Calculated maximum shift of a host atom and gap between filled and empty levels of tellurium vacancies in crystals that contain tellurium

Listed below are 13 tellurium vacancies in crystals that contain tellurium with their maximum shift of a host atom and gap between filled and empty levels. All values were calculated with PBE+D3(BJ) in the unnamed code.

```
crystal,crystal structure,defect,max. shift of a host atom (Å),gap between filled and empty levels (eV)
BiSb3Te4S2,R3m,"Te vacancy (site 3 of 4), cell of 29 atoms",0.537,0.182
BiSb3Te3Se3,Pm,"Te vacancy (next to 1 Bi and 2 Sb), cell of 39 atoms",0.672,0.308
WMoTe2S2,P-6m2,"Te vacancy, cell of 23 atoms",0.128,0.000
In2TeSe,Cm,"Te vacancy (site 2 of 4), cell of 31 atoms",0.950,0.506
Sb2Te2S,R3m,"Te vacancy (3-fold site), cell of 34 atoms",0.183,0.205
In4TeSeS2,P3m1,"Te vacancy, cell of 31 atoms",0.362,0.460
InBi4SbTe9,P1,"Te vacancy (site 4 of 9), cell of 29 atoms",0.150,0.000
BiSb3Te3S3,R3m,"Te vacancy (next to 3 Sb), cell of 29 atoms",0.403,0.183
BiSb3Te6,Cm,"Te vacancy (site 2 of 6), cell of 29 atoms",0.432,0.251
Sb4Te3S3,P1,"Te vacancy (site 3 of 3), cell of 39 atoms",0.471,0.353
Sb4Te3Se3,C2/m,"Te vacancy (6-fold site), cell of 29 atoms",0.291,0.000
BiSb5Te9,Cm,"Te vacancy (site 6 of 9), cell of 29 atoms",0.567,0.212
Bi3Te2Se,P3m1,"Te vacancy (site 4 of 4), cell of 35 atoms",0.320,0.133
```

A tendency can be seen for the maximum shift of a host atom to be larger where the gap between filled and empty levels is larger. This does not hold for the Te vacancy in In4TeSeS2 and the Te vacancy in BiSb3Te4S2. The gap between filled and empty levels of the Te vacancy in In4TeSeS2 is larger (0.460 eV against 0.182 eV), but its maximum shift of a host atom is smaller, at 0.362 Å against 0.537 Å. The maximum shift of a host atom ranges from 0.128 Å for the Te vacancy in WMoTe2S2 to 0.950 Å for the Te vacancy in In2TeSe.